# Calculated work function and density of states near the Fermi level for single layers that contain tellurium

Calculated with r2SCAN in GPAW, the work function and density of states near the Fermi level of 11 single layers that contain tellurium are collected in the table below.

| crystal | work function (eV) | DOS within 0.2 eV of the Fermi level (states/eV per atom) |
|---|---|---|
| HfWTe4 | 4.65 | 0.59 |
| WMoTe4 | 4.67 | 0.12 |
| ReWTe3S | 4.69 | 0.32 |
| PtTe | 4.74 | 0.54 |
| TaTe2 | 5.03 | 0.88 |
| NbWTe3S | 5.14 | 0.62 |
| CoTe2 | 5.21 | 0.51 |
| NbSnTe4 | 5.22 | 0.55 |
| In2GeTe4 | 5.33 | 0.19 |
| GeSn2Te4Se2 | 5.41 | 0.33 |
| ZrSn2Te4Se2 | 5.44 | 0.26 |

The highest density of states near the Fermi level in the table belongs to TaTe2 (0.88 states/eV per atom), the lowest to WMoTe4 (0.12 states/eV per atom). For this set of crystals, density of states near the Fermi level and work function vary without any clear connection.